Mean nearest-neighbour distance, minimum direct gap and energy above the bulk of single layers that contain selenium

The mean nearest-neighbour distance, minimum direct gap and energy above the bulk given below for 13 single layers that contain selenium come from calculations with PBE+D3(BJ) in GPAW.

```
crystal	mean nearest-neighbour distance (Å)	minimum direct gap (eV)	energy above the bulk (J/m²)
Ga6SeS5	2.3705	2.43	0.29
Ga3SeS2	2.3816	2.33	0.29
Ga3InSe4	2.4976	1.95	0.30
GaIn5Se5S	2.5796	1.79	0.30
Ga3Se2S	2.4279	2.28	0.31
HfSn2Se2S4	2.5913	1.25	0.34
ZnSnSe2	2.5627	1.33	0.36
Bi2Sb4Te6Se3	2.9802	1.03	0.43
ScInSe3	2.5836	0.81	0.44
ZrSe3	2.5579	0.52	0.44
W2MoSe2S4	2.4319	1.73	0.55
Mo5Te3Se7	2.5648	1.43	0.56
W3Se2S4	2.4367	1.85	0.57
```

There is a general tendency for the mean nearest-neighbour distance to be smaller where the minimum direct gap is larger. A counterexample is GaIn5Se5S, whose minimum direct gap (1.79 eV) is larger than that of ZrSe3 (0.52 eV) but whose mean nearest-neighbour distance (2.5796 Å) is larger than the value for ZrSe3 (2.5579 Å).